# A table of minimum direct gaps for crystals that contain germanium

We calculated the minimum direct gaps for 12 crystals that contain germanium, using LDA (VWN) in FLEUR, and collected the results in the table that follows. The geometries used here come from an earlier relaxation with rev-vdW-DF2. Unlike the other columns, the mean atomic mass follows from the formula alone.

```
crystal      structure  minimum direct gap (eV)  mean atomic mass (u)
Ge8Se7S             Pm                     0.65                  72.9
GeBi2Te2Se2        R3m                     0.38                 129.1
GeBiSb3S7         P3m1                     0.31                  72.6
Ge2SeS          Pmc2_1                     1.04                  64.1
Ge7SnSe6S2          Pm                     0.80                  72.8
Zn2GeSe3          P3m1                     1.16                  73.4
GaGe2SbS5         P3m1                     0.50                  55.2
Zn2GeTe3          P3m1                     0.92                  97.7
GeSe          wurtzite                     1.15                  75.8
GeTe              Pnma                     0.45                 100.1
GeSb2Te3S          R3m                     0.31                 104.4
GeC           P6_3/mmc                     0.49                  42.3
```

- In this table the mean atomic mass and the minimum direct gap don't show any clear relation to each other.
- Of the crystals here, 3 contain antimony. Their mean minimum direct gap is 0.37 eV, against 0.78 eV for the others.
- With mean atomic masses of 72.6 u and 72.8 u, GeBiSb3S7 and Ge7SnSe6S2 are practically level, while their minimum direct gaps, 0.31 eV and 0.80 eV, differ clearly.